## Table of Young's modulus, elastic constant C11 and formation energy: crystals that contain oxygen

Calculations with PBEsol in VASP 6.6.1 give the Young's modulus, elastic constant C11 and formation energy of the 7 crystals that contain oxygen collected in the table.

<table>
<tr><th>crystal</th><th>structure</th><th>Young's modulus (GPa)</th><th>C11 (GPa)</th><th>formation energy (eV/atom)</th></tr>
<tr><td>TlTcO4</td><td>I4_1/a</td><td>22.82</td><td>33.7</td><td>−1.4305</td></tr>
<tr><td>AlPO4</td><td>I-4</td><td>46.20</td><td>64.3</td><td>−2.7296</td></tr>
<tr><td>Mg5HgO6</td><td>P4/mmm</td><td>182.46</td><td>290.0</td><td>−2.2813</td></tr>
<tr><td>BaNaNbSnO6</td><td>F-43m</td><td>243.04</td><td>329.4</td><td>−2.4731</td></tr>
<tr><td>Cd2GeSnO6</td><td>R3</td><td>206.64</td><td>329.8</td><td>−1.4797</td></tr>
<tr><td>BaSrTi2O6</td><td>P4/mmm</td><td>285.48</td><td>340.2</td><td>−3.2497</td></tr>
<tr><td>Sr2TiMnO6</td><td>Fm-3m</td><td>294.40</td><td>347.4</td><td>−2.8571</td></tr>
</table>

Looking down the column for formation energy, we find the highest value for TlTcO4 (−1.4305 eV/atom) and the lowest for BaSrTi2O6 (−3.2497 eV/atom). As a rule, though not always, the crystals whose Young's modulus is higher are those whose formation energy is lower. An exception is Cd2GeSnO6: its Young's modulus is higher than that of AlPO4 (206.64 GPa against 46.20 GPa), yet its formation energy is higher (−1.4797 eV/atom against −2.7296 eV/atom).